## Table of mean nearest-neighbour distance, maximum atomic spin moment and formation energy for crystals that contain tungsten

Consider 10 crystals that contain tungsten. For each of them, mean nearest-neighbour distance, maximum atomic spin moment and formation energy were calculated with PBEsol, using VASP, and the results are collected in the table.

```
crystal,structure,mean nearest-neighbour distance (Å),max. spin moment of an atom (μB),formation energy (eV/atom)
VWSi,half-Heusler,2.532,1.0,0.563
FeCo3Cu3W,P-4m2,2.498,2.8,0.160
Co2W,cubic Laves,2.441,0.2,-0.032
TiCo4W,F-43m,2.440,0.3,-0.157
Al6WMo,C2/m,2.689,0.3,-0.181
TiTa2Co8W,P3m1,2.446,0.4,-0.216
Ti3Co8W,R3m,2.430,0.0,-0.254
WMo3O8,R-3,2.008,1.8,-1.748
Ba2FeWO6,Fm-3m,2.138,3.7,-2.493
HfTi2WO8,P2,1.960,0.7,-2.900
```

The formation energy ranges from -2.900 eV/atom for HfTi2WO8 up to 0.563 eV/atom for VWSi. As a rule, though not without exceptions, a larger mean nearest-neighbour distance goes together with a higher formation energy in this table. Compare Al6WMo with FeCo3Cu3W. With 2.689 Å against 2.498 Å, Al6WMo has the larger mean nearest-neighbour distance, and still its formation energy is lower: -0.181 eV/atom against 0.160 eV/atom.

Whether every one of these crystals can actually be made is not shown by such calculations. Some exist only on paper.